## Point defects in crystals that contain sulfur: density of states near the Fermi level, distance to the site's neighbours and change in volume per atom

This table records the density of states near the Fermi level, distance to the site's neighbours and change in volume per atom calculated for 17 point defects in crystals that contain sulfur. VASP 6.6.1 was used with r2SCAN+D3(BJ) throughout.

```
crystal     crystal structure                      defect  DOS within 0.4 eV of the Fermi level (states/eV per atom)  mean distance to neighbours (Å)  change in volume (%)
VMoS4                   P-6m2  Sb-doped, cell of 24 atoms                                                        0.1                             2.50                  3.90
VWTe2S2                 P-6m2  Sb-doped, cell of 24 atoms                                                        0.4                             2.60                  3.68
NbWSe2S2                P-6m2                    12.5% Sb                                                        0.4                             2.89                  2.39
TaWS4                   P-6m2                    6.25% Sb                                                        0.5                             2.77                  2.22
GeSeS                   P-3m1  Hf-doped, cell of 24 atoms                                                        0.2                             2.53                  1.94
NbMo3Se4S4                 Pm                    12.5% Sb                                                        0.3                             2.86                  1.43
NbW2MoS8                P-6m2                    3.12% Sb                                                        0.2                             2.92                  1.19
TaMoS4                   Pmmn  Se-doped, cell of 24 atoms                                                        0.4                             2.57                  1.00
Sn2Te2SeS                P3m1                      25% Bi                                                        0.3                             2.91                  0.73
NbMoSe3S                 P3m1                      25% Ta                                                        0.4                             2.52                  0.06
TaS2                      R3m                      25% Nb                                                        0.5                             2.47                 -0.16
TiWMoS6                  P3m1                    16.7% As                                                        0.5                             2.55                 -0.48
PtSeS                    P3m1                    16.7% Sb                                                        0.2                             2.62                 -0.59
VS2                 CdI2 type   P-doped, cell of 27 atoms                                                        0.6                             2.36                 -0.88
Sn2TeS3                  P3m1  As-doped, cell of 24 atoms                                                        0.3                             2.67                 -1.54
Sb2Te2S                  C2/m                    12.5% Bi                                                        0.1                             2.99                 -2.44
HfNbS4                  P-3m1                     6.25% N                                                        0.4                             2.04                 -3.14
```

The change in volume per atom ranged from -3.14 % for HfNbS4 with 6.25% N to 3.90 % for Sb-doped VMoS4. Within this table, no clear connection was found between the change in volume per atom of a crystal and its distance to the site's neighbours. Of the crystals in the table, 3 contain vanadium. Their change in volume per atom averaged 2.23 %, whereas the others averaged 0.19 %.